**Single layers: band gap, mean nearest-neighbour distance and maximum atomic spin moment**

We calculate the band gap, mean nearest-neighbour distance and maximum atomic spin moment of 7 single layers. We use r2SCAN+rVV10 and run the calculations in VASP. The table below shows the results.

```
crystal    band gap (eV)  mean nearest-neighbour distance (Å)  max. spin moment of an atom (μB)
FeBr2               0.00                               2.6050                              3.58
NiBr2               1.75                               2.5379                              1.51
CrBr3               2.17                               2.5041                              3.04
FeCl2               0.00                               2.4516                              3.61
CrSBr               1.04                               2.4278                              3.05
CrCoS2Br2           0.70                               2.3378                              3.02
CrClO               1.55                               2.0915                              2.91
```

As a rule, a larger band gap comes with a smaller maximum atomic spin moment. The rule is a tendency, not a law. An exception is CrBr3 against CrClO. Its band gap is larger (2.17 eV against 1.55 eV), yet its maximum atomic spin moment is larger (3.04 μB against 2.91 μB). Group the crystals. Those that contain chromium (4 of them) average 1.36 eV in band gap. The remaining ones average 0.58 eV.